For 14 crystals of space group R3m, I calculated the minimum optical phonon frequencies with SevenNet-l3i5+D3(BJ), using SevenNet 0.13.0. The values are collected below. Note that the mean atomic mass column comes from the chemical formula, not from the calculations.

```
crystal     mean atomic mass (u)  min. optical phonon at Γ (cm⁻¹)
YSc5In2N8                  40.96                            62.15
InSe                       96.90                            30.62
In2O3                      55.53                            87.83
Ga2O3                      37.49                           121.20
Al2O3                      20.39                           220.41
BaCaSO                     56.37                            96.68
As2Te2O                    84.21                          -326.23
Zr2BrN2Cl                  54.30                            86.29
Cd2AsCl                    83.80                            36.43
ZnHgTeSe                  118.14                            25.41
CsLiTaNbO6                 50.97                            93.25
Mg2PCl                     28.76                            66.85
Ga3In2N5                   50.88                            58.85
Cd2AsBr                    94.91                            33.53
```

- As2Te2O shows the lowest minimum optical phonon frequency (-326.23 cm⁻¹), and Al2O3 the highest (220.41 cm⁻¹).
- There is a general tendency for the minimum optical phonon frequency to be lower in crystals whose mean atomic mass is higher, with some departures.
- An exception is BaCaSO: its mean atomic mass (56.37 u) is higher than that of YSc5In2N8 (40.96 u), yet its minimum optical phonon frequency (96.68 cm⁻¹) is higher than that of YSc5In2N8 (62.15 cm⁻¹).

For clarity, a negative value in the frequency column should be read as an imaginary frequency, which means the structure is not stable as given. Calculations of this kind do not establish whether all of these crystals can actually be made, and some of them exist only on paper.